# Values of volume per atom and density for a set of crystals of three elements

For 12 crystals of three elements, I calculated the volume per atom and density with RPBE in Quantum ESPRESSO 7.5, and the results are in the table below. Unlike the other columns, the mean atomic mass is simply worked out from the formula.

```
crystal	structure	mean atomic mass (u)	volume per atom (Å³)	density (g/cm³)
ZrSeO	P4/nmm	62	15.4	6.7
LiTaO3	R3c	47	11.1	7.0
SrHfO3	cubic perovskite	63	14.5	7.2
ZrTiN2	P-6m2	42	11.0	6.3
Li2IBr	P4/mmm	55	25.8	3.5
ZrMoN2	P4/mmm	54	11.3	7.9
AlIn3N4	P3m1	53	14.9	6.0
Si4Ge3C	P-43m	43	18.7	3.8
WMoN2	P-6m2	77	10.4	12.3
Y2Mg3As4	P-43m	61	30.2	3.4
HfSiS	P4/nmm	80	17.1	7.7
SrZrO3	cubic perovskite	45	14.8	5.1
```

In terms of volume per atom, the range runs from 10.4 Å³ for WMoN2 up to 30.2 Å³ for Y2Mg3As4. Where the density is higher, the volume per atom tends to be smaller. Compare HfSiS with ZrTiN2. The density of HfSiS is higher (7.7 g/cm³ against 6.3 g/cm³), and still its volume per atom of 17.1 Å³ is larger than that of ZrTiN2, which is 11.0 Å³. Although its atoms take up more room, HfSiS comes out denser than ZrTiN2. Its mean atomic mass is 80 u, compared with 42 u for ZrTiN2, and that more than makes up for the larger volume per atom. Comparing ZrSeO with SrZrO3 also breaks the pattern. With 6.7 g/cm³, ZrSeO has the higher density of the two (against 5.1 g/cm³ for SrZrO3), while its volume per atom of 15.4 Å³ is larger than the 14.8 Å³ of SrZrO3. It may look odd that ZrSeO is denser than SrZrO3 when its volume per atom is larger. Its atoms are simply heavier, with a mean mass of 62 u against 45 u, and density is that mass divided by the volume per atom. Averaged over the 4 crystals that contain nitrogen, the volume per atom comes to 11.9 Å³. For the rest it is 18.4 Å³.

Compared with measurements, volumes from RPBE are usually slightly too large, and the densities correspondingly slightly too small.